For 8 crystals that contain silicon, density and volume per atom were calculated with PBEsol using Quantum ESPRESSO. The results are given below. Unlike the other columns, the mean atomic mass does not come from the calculations but from the formula.

```
crystal         structure  density (g/cm³)  mean atomic mass (u)  volume per atom (Å³)
Ba2Si        antifluorite             4.19                 100.9                 40.04
SiSe2              P3_121             4.17                  62.0                 24.69
Si5Ge11              P3m1             4.48                  58.7                 21.77
NiRuSi2            Pmn2_1             7.11                  54.0                 12.61
MgZn3SiSnO8           R3m             5.54                  35.4                 10.60
Si5Ge2C3            I-4m2             3.88                  32.2                 13.76
Si3Ge3N8             R-3m             5.41                  29.6                  9.08
Al3Si6N11            P4bm             3.08                  20.2                 10.87
```

Where the volume per atom is larger, the mean atomic mass is usually higher too. Compared with NiRuSi2, Si5Ge2C3 has a larger volume per atom (13.76 Å³ against 12.61 Å³) but a lower mean atomic mass (32.2 u against 54.0 u), contrary to the tendency. Ba2Si has the largest volume per atom, at 40.04 Å³. Si3Ge3N8 has the smallest, at 9.08 Å³.